### Values of maximum gap near the Fermi level, maximum atomic spin moment and defect formation energy in point defects in crystals that contain magnesium

Using Quantum ESPRESSO and PBEsol, we obtained the maximum gap near the Fermi level, maximum atomic spin moment and defect formation energy of 8 point defects in crystals that contain magnesium, listed in the table that follows.

| crystal | crystal structure | defect | max. gap near the Fermi level (eV) | max. spin moment of an atom (μB) | defect formation energy (eV) |
|---|---|---|---|---|---|
| Mg4ZrTiO8 | C2/m | Mg vacancy (4-fold site), cell of 27 atoms | 2.415 | 0.7 | 8.829 |
| Mg4ZnCdO6 | Cm | Mg vacancy (site 1 of 4), cell of 35 atoms | 1.847 | 0.3 | 8.438 |
| MgZnO2 | I-42d | Mg vacancy, +0.75% biaxial strain in the (001) plane, cell of 31 atoms | 1.696 | 0.4 | 8.138 |
| MgZn2O3 | Cm | Zn vacancy (site 1 of 4), cell of 35 atoms | 1.605 | 0.3 | 5.673 |
| Mg3CdO4 | Pm | Cd vacancy, cell of 31 atoms | 1.887 | 0.3 | 5.081 |
| MgZnCdO3 | P3m1 | Zn vacancy, cell of 23 atoms | 1.177 | 0.3 | 5.037 |
| MgMn3Te4 | P-4m2 | Mn-on-Mg antisite, cell of 32 atoms | 1.126 | 4.1 | 1.725 |
| MgTiO3 | R-3 | Ti-on-Mg antisite, cell of 40 atoms | 3.171 | 0.5 | 0.708 |

At the top end of the defect formation energy values sits the Mg vacancy in Mg4ZrTiO8 with 8.829 eV. At the bottom end is the Ti-on-Mg antisite in MgTiO3 with 0.708 eV. Comparing the defect formation energy with the maximum gap near the Fermi level, no clear trend emerges across these crystals. Averaged over the 4 crystals that contain zinc, the defect formation energy is 6.822 eV. For the remaining crystals it is 4.086 eV.